For 6 films that contain oxygen, the table gives surface energy and band gap. Everything in it was computed with PBE+U in SIESTA.

| crystal | crystal structure | film | surface energy (J/m²) | band gap (eV) |
|---|---|---|---|---|
| TiO2(010) | Pnma | 7.5 Å | 0.454 | 3.402 |
| BiVO4(110) | I4_1/amd | 5.2 Å | 0.442 | 3.220 |
| ZrTiO4(001) | P2/c | 5.1 Å | 1.062 | 3.146 |
| HfTiO4(100) | I-4m2 | 7.8 Å | 0.786 | 3.117 |
| Cu2O(111) | Pn-3m | 5.0 Å | 0.842 | 0.955 |
| InCuO2(10-10) | R-3m | 5.8 Å | 1.335 | 0.000 |

At the top end for band gap is TiO2(010) with 3.402 eV. At the bottom is InCuO2(10-10) with 0.000 eV. Crystals with a higher surface energy mostly have a smaller band gap, though not in every case. It doesn't hold for TiO2(010) and BiVO4(110). With 0.454 J/m² against 0.442 J/m², TiO2(010) has the higher surface energy of the two, yet its band gap (3.402 eV) is larger than that of BiVO4(110) (3.220 eV). For the 3 crystals that contain titanium, the mean band gap is 3.222 eV. For all the others it is 1.392 eV.